Computed gap between filled and empty levels and maximum atomic spin moment of point defects in crystals that contain rubidium

The following table presents the gap between filled and empty levels and maximum atomic spin moment of 10 point defects in crystals that contain rubidium, as calculated with PBE using VASP. The calculations rest on crystal structures obtained beforehand by relaxation with PBEsol.

| crystal | crystal structure | defect | gap between filled and empty levels (eV) | max. spin moment of an atom (μB) |
|---|---|---|---|---|
| Cs3RbI2Br2 | R-3m | Br vacancy, cell of 31 atoms | 0.03 | 0.01 |
| RbKTiCl6 | F-43m | Sb-doped, cell of 36 atoms | 0.17 | 0.21 |
| Rb2ICl | P4/mmm | Te-doped, cell of 32 atoms | 0.69 | 0.38 |
| Rb2IBr | P4/mmm | S-doped, cell of 32 atoms | 0.00 | 0.49 |
| RbBF4 | Cmcm | Rb vacancy, cell of 35 atoms | 0.00 | 0.10 |
| Rb2GeS3 | C2/m | 16.7% Br | 0.12 | 0.23 |
| RbH | rock salt | H vacancy, cell of 31 atoms | 0.48 | 0.02 |
| Rb3As5O9 | P31m | Rb vacancy, cell of 33 atoms | 0.00 | 0.09 |
| Rb2GeSe3 | C2/m | 5.56% I | 0.24 | 0.18 |
| RbMgF3 | P6_3/mmc | Rb vacancy (site 1 of 2), cell of 29 atoms | 0.00 | 0.18 |

The maximum atomic spin moment ranges from 0.01 μB for the Br vacancy in Cs3RbI2Br2 to 0.49 μB for S-doped Rb2IBr. The maximum atomic spin moment does not follow the gap between filled and empty levels in any recognizable way across the crystals listed. Among the crystals in the table, 3 contain iodine. Their mean maximum atomic spin moment is 0.29 μB, compared with 0.14 μB for the remainder.